Calculated effective electron mass and effective hole mass of crystals of four elements

We consider 6 crystals of four elements. For each of them, effective electron mass and effective hole mass were calculated with revPBE+D3(BJ), using GPAW 26.7.0. All crystal structures had been optimized with PBEsol before the calculations.

| crystal | structure | electron mass (mₑ) | hole mass (mₑ) |
|---|---|---|---|
| AgBiTeCl2 | Cmcm | 0.29 | 1.17 |
| MgZn2CdS4 | P3m1 | 0.20 | 0.67 |
| MgZn2CdSe4 | P3m1 | 0.12 | 0.42 |
| GaInTeS | Pmn2_1 | 0.25 | 0.37 |
| Ga5InAs2P4 | Cm | 0.09 | 0.19 |
| Ga2InAsP2 | P3m1 | 0.07 | 0.15 |

Look at the column for the effective hole mass. Its largest entry, 1.17 mₑ, is that of AgBiTeCl2. Its smallest entry, 0.15 mₑ, is that of Ga2InAsP2. There is a general trend between the effective hole mass and the effective electron mass. It is not strict, but a larger effective hole mass mostly means a larger effective electron mass. MgZn2CdS4 and GaInTeS run against this tendency. Although MgZn2CdS4 has the larger effective hole mass (0.67 mₑ, compared with 0.37 mₑ for GaInTeS), its effective electron mass of 0.20 mₑ is smaller than the 0.25 mₑ of GaInTeS. Some crystals here contain indium, namely 3 of them. Their effective hole mass averages 0.24 mₑ. The rest average 0.75 mₑ.